## Crystals that contain tellurium, calculated basal-plane lattice thermal conductivity at 300 K and elastic constant C33

For 10 crystals that contain tellurium, the basal-plane lattice thermal conductivity at 300 K and elastic constant C33 were calculated with PBEsol. The calculations were run in the unnamed plane-wave code, and the results are collected in the table.

```
crystal,structure,basal-plane lattice thermal conductivity at 300 K (W/(m K)),C33 (GPa)
InCuTe2,I-42d,8.64,68
Cd5TeSeS3,R3m,4.04,86
Cd4Te2SeS,P3m1,3.45,75
GaCuHg2Te4,I-4,2.04,62
Cd5HgTe4Se2,P3m1,1.97,72
Cd3HgTe2Se2,P3m1,1.69,74
Cd2Hg2Te3Se,P3m1,1.39,73
AlAgHg2Te4,I-42m,1.36,56
ZnAu2GeTe4,I-4,0.79,68
Hg4Te2SeS,P3m1,0.54,76
```

Of all crystals in the table, Hg4Te2SeS has the lowest basal-plane lattice thermal conductivity at 300 K (0.54 W/(m K)) and InCuTe2 the highest (8.64 W/(m K)). When the basal-plane lattice thermal conductivity at 300 K and the elastic constant C33 are compared across the table, no consistent relation is found. Among the listed crystals, 6 contain mercury. Their mean basal-plane lattice thermal conductivity at 300 K is 1.50 W/(m K), against 4.23 W/(m K) for the others. These results do not indicate which of the crystals can be made. Some of them have so far existed only on paper.